In GPAW, with PBEsol, the density of states near the Fermi level and maximum atomic spin moment were calculated for 6 point defects in crystals that contain tin, and the table reports the results.

| crystal | crystal structure | defect | DOS within 0.4 eV of the Fermi level (states/eV per atom) | max. spin moment of an atom (μB) |
|---|---|---|---|---|
| TiCo2Sn | Heusler | In-doped, cell of 32 atoms | 0.541 | 0.965 |
| Fe2GeSn | P-6m2 | 16.7% Ga | 0.764 | 1.578 |
| Co3Sn2S2 | R-3m | Al-doped, cell of 28 atoms | 0.506 | 0.252 |
| VFe2Sn | Heusler | 12.5% Sb | 1.052 | 1.218 |
| Mn3Sn | P6_3/mmc | 25% Pb | 1.096 | 1.603 |
| TiFe2Sn | Heusler | 12.5% Co | 0.469 | 0.711 |

The maximum atomic spin moment and the density of states near the Fermi level tend to rise together: crystals with a larger maximum atomic spin moment mostly show a higher density of states near the Fermi level. The tendency does not hold for Fe2GeSn with 16.7% Ga and VFe2Sn with 12.5% Sb. Of the two, Fe2GeSn with 16.7% Ga has the larger maximum atomic spin moment (1.578 μB against 1.218 μB), while its density of states near the Fermi level is lower: 0.764 states/eV per atom against 1.052 states/eV per atom. The density of states near the Fermi level ranges from 0.469 states/eV per atom for TiFe2Sn with 12.5% Co to 1.096 states/eV per atom for Mn3Sn with 25% Pb.